Calculations with PBEsol in VASP 6.6.1 gave minimum direct gap, formation energy and mean nearest-neighbour distance for 17 crystals that contain thallium. The table collects the results. Mean atomic masses come from the chemical formula alone.

| crystal | minimum direct gap (eV) | formation energy (eV/atom) | mean atomic mass (u) | mean nearest-neighbour distance (Å) |
|---|---|---|---|---|
| CsTiTlH6 (P3m1) | 1.6 | 0.038 | 43.5 | 1.968 |
| TlSbF8 (Amm2) | 1.6 | -2.030 | 47.8 | 1.986 |
| Zr2AlTlO6 (Amm2) | 3.1 | -2.678 | 51.0 | 1.968 |
| Li2TlCuO2 (I4mm) | 0.9 | -1.207 | 52.3 | 2.035 |
| TlAsO4 (I-4) | 2.0 | -0.981 | 57.2 | 1.791 |
| Rb2ScTlCl6 (Fm-3m) | 3.2 | -1.870 | 63.3 | 2.795 |
| NaTlCl3 (Fm-3m) | 1.2 | -1.045 | 66.7 | 2.873 |
| Cs2GaTlCl6 (Fm-3m) | 2.9 | -1.515 | 75.3 | 2.716 |
| CsRbTlSbCl6 (F-43m) | 1.2 | -1.389 | 75.7 | 2.923 |
| Tl2CO3 (P6_3/mcm) | 1.0 | -1.105 | 78.1 | 1.816 |
| CsRbTl2BrCl5 (Imm2) | 1.3 | -1.311 | 88.4 | 2.839 |
| Tl2Ge2Br3Cl3 (P-4m2) | 0.2 | -0.816 | 90.0 | 2.820 |
| Tl2CdCl4 (I4/mmm) | 2.8 | -1.012 | 94.7 | 2.695 |
| YTlSe2 (R-3m) | 1.7 | -1.372 | 112.8 | 2.951 |
| TaTl3S4 (I-43m) | 2.4 | -0.632 | 115.3 | 2.585 |
| Tl2BrCl (Amm2) | 1.9 | -0.921 | 131.0 | 3.014 |
| Tl2SnPbI6 (P4/mmm) | 0.4 | -0.600 | 149.6 | 3.300 |

Crystals with a larger mean nearest-neighbour distance mostly have a higher mean atomic mass as well. The rule has exceptions. One exception is NaTlCl3. Its mean nearest-neighbour distance of 2.873 Å exceeds the 2.585 Å of TaTl3S4. Its mean atomic mass, 66.7 u, is nevertheless lower than the 115.3 u of TaTl3S4. Another departure from the tendency involves Li2TlCuO2 and Tl2CO3. Of the two, Li2TlCuO2 has the larger mean nearest-neighbour distance (2.035 Å versus 1.816 Å). Its mean atomic mass is lower, however, with 52.3 u versus 78.1 u for Tl2CO3. Not every crystal listed here is known to be makeable. Some exist only as calculated structures.